Calculation record: Grüneisen parameter and volume per atom of crystals of space group P4/mmm

Calculations with PBEsol in VASP 6.6.1 gave the Grüneisen parameter and volume per atom of 8 crystals of space group P4/mmm, which the table reports.

```
crystal	Grüneisen parameter at 300 K	volume per atom (Å³)
Sc2AsP	1.49	19.006
ZrTaC2	1.84	11.744
Al2RuOs	1.92	13.316
Ba2TeSe	1.57	38.659
Al2NiRh	1.97	12.476
HfTaC2	1.80	11.510
NbAlCo2	1.84	12.420
TiTaC2	1.72	10.483
```

Of all entries, Al2NiRh has the largest Grüneisen parameter (1.97) and Sc2AsP the smallest Grüneisen parameter (1.49). In this set, the Grüneisen parameter does not follow the volume per atom in any clear way. Along TiTaC2 1.72, ZrTaC2 1.84, HfTaC2 1.80, where only one element changes down its group, the Grüneisen parameter shows no steady trend.